This table covers 7 crystals that contain niobium. Listed are density of states near the Fermi level, mean nearest-neighbour distance and formation energy, calculated at the r2SCAN level with VASP.

| crystal | structure | DOS within 0.2 eV of the Fermi level (states/eV per atom) | mean nearest-neighbour distance (Å) | formation energy (eV/atom) |
|---|---|---|---|---|
| TaNb2VN4 | P3m1 | 0.1 | 2.18 | -1.3307 |
| ZrNbW2N4 | Pmm2 | 0.2 | 2.18 | -0.9180 |
| TaNb3Bi2As2 | Cm | 0.3 | 2.68 | -0.2088 |
| ZrTaNb2N4 | P4mm | 0.4 | 2.22 | -1.3319 |
| Nb2Se5 | I4/mmm | 0.5 | 2.44 | -0.3943 |
| TaNbS5 | Pm | 0.5 | 2.38 | -0.7478 |
| Nb2PtW | Amm2 | 1.0 | 2.76 | -0.2090 |

Crystals with a higher formation energy mostly have a larger mean nearest-neighbour distance as well. Compare ZrNbW2N4 and ZrTaNb2N4: ZrNbW2N4 has the higher formation energy (-0.9180 eV/atom, -1.3319 eV/atom), yet its mean nearest-neighbour distance of 2.18 Å is smaller than that of ZrTaNb2N4, 2.22 Å.